For 7 crystals of three elements, net spin moments per atom as calculated with HSE06 using the unnamed code. Structures were relaxed beforehand with PBEsol. Mean atomic mass comes from the formula alone.

| crystal | structure | net moment per atom (μB) | mean atomic mass (u) |
|---|---|---|---|
| SmClO | P4/nmm | 1.667 | 67.27 |
| MnAg2N2 | P-3m1 | 0.478 | 59.74 |
| NbCrN2 | Fd-3m | 0.662 | 43.23 |
| TiGaO3 | R3c | 0.200 | 33.12 |
| TiNiO3 | R-3 | 0.400 | 30.91 |
| ScTiO3 | R-3c | 0.200 | 28.16 |
| Mg3CoO4 | Pm | 0.000 | 24.48 |

Net spin moment per atom is largest for SmClO (1.667 μB) and smallest for Mg3CoO4 (0.000 μB). Mostly, a crystal with a higher mean atomic mass also has a larger net spin moment per atom. An exception is MnAg2N2: its mean atomic mass is higher than that of NbCrN2 (59.74 u against 43.23 u), yet its net spin moment per atom is smaller (0.478 μB against 0.662 μB).